Results for crystals that contain antimony: density, volume per atom, Young's modulus and bulk modulus

This page gives calculated density, volume per atom, Young's modulus and bulk modulus for 14 crystals that contain antimony. The calculations were done in MACE at the MACE-MPA-0 level.

```
crystal             structure  density (g/cm³)  volume per atom (Å³)  Young's modulus (GPa)  bulk modulus (GPa)
InSb              zinc blende             5.44                 36.12                  44.48                  40
In5Sb2As3               I-4m2             5.38                 32.20                  49.02                  46
AlGa2In2Sb5                Cm             5.19                 32.16                  56.69                  46
Al2GaInSb4                 Cm             4.81                 31.30                  59.51                  48
Tl9Sb2AsS9               P3m1             6.44                 30.05                  12.59                  12
AlGa2Sb3                I-4m2             4.94                 29.81                  65.70                  50
Al3SbAsP                 Imm2             3.53                 24.22                  87.29                  74
Al5SbAsP3                  P1             3.11                 22.69                 104.03                  85
ScPtSb           half-Heusler             9.27                 21.60                 130.93                 114
Sc4Pd3PtSb4             P-43m             7.59                 21.54                 104.61                 100
Mn2CoCuSb2              P-4m2             7.43                 17.73                 112.41                  86
AlGa3SbN3                P3m1             5.39                 15.40                  82.06                  72
NaSbO3                 P4/mbm             5.36                 11.94                 232.55                 137
AlSbO3       cubic perovskite             5.98                 10.92                 236.58                 188
```

On the whole, the bulk modulus and the Young's modulus go up together: a higher bulk modulus tends to come with a higher Young's modulus. Sc4Pd3PtSb4 and Mn2CoCuSb2 go the other way. Although the bulk modulus of Sc4Pd3PtSb4 (100 GPa) is higher than that of Mn2CoCuSb2 (86 GPa), the Young's modulus of Sc4Pd3PtSb4 (104.61 GPa) is lower than that of Mn2CoCuSb2 (112.41 GPa). The mean Young's modulus is 52.42 GPa for the 4 crystals that contain indium and 116.88 GPa for all other crystals in the table.